This table lists 12 indium-doped crystals that contain carbon. For each one it gives the density of states near the Fermi level and substitution energy. All values were calculated with PBEsol in VASP.

| crystal | crystal structure | defect | DOS within 0.4 eV of the Fermi level (states/eV per atom) | substitution energy (eV) |
|---|---|---|---|---|
| Si5Ge5SnC | Pm | In-doped, cell of 24 atoms | 0.125 | -0.69 |
| CdSiTeC | R3m | In-doped, cell of 28 atoms | 0.198 | -0.69 |
| Si4GeSn2C5 | Pm | In-doped, cell of 24 atoms | 0.103 | -0.10 |
| LiCdC12 | P6/mmm | In-doped, cell of 56 atoms | 0.176 | 0.57 |
| Si3C | Pm | In-doped, cell of 24 atoms | 0.119 | 0.58 |
| Si3Sn2C | P3m1 | In-doped, cell of 24 atoms | 0.233 | 0.59 |
| Ti3GeC2 | P6_3/mmc | In-doped, cell of 48 atoms | 0.297 | 0.84 |
| Cr2AlC | P6_3/mmc | In-doped, cell of 32 atoms | 0.863 | 1.05 |
| SiGe2C | P-4m2 | In-doped, cell of 32 atoms | 0.196 | 1.55 |
| WSiC2 | P3m1 | In-doped, cell of 32 atoms | 0.301 | 1.66 |
| TiMoCN | P3m1 | In-doped, cell of 36 atoms | 0.511 | 2.67 |
| W2Si3C5 | R3m | In-doped, cell of 40 atoms | 0.302 | 3.24 |

Now compare the density of states near the Fermi level with the substitution energy. A higher density of states near the Fermi level mostly comes with a higher substitution energy. The trend isn't perfect. Compare In-doped CdSiTeC with In-doped Si3C. Density of states near the Fermi level: 0.198 states/eV per atom and 0.119 states/eV per atom. Substitution energy: -0.69 eV and 0.58 eV. So In-doped CdSiTeC has the higher density of states near the Fermi level, but its substitution energy is lower. Mean substitution energy: -0.07 eV for the 3 crystals that contain tin, 1.27 eV for the others. These are neutral defects. Any atom added or removed comes from or goes to the pure element.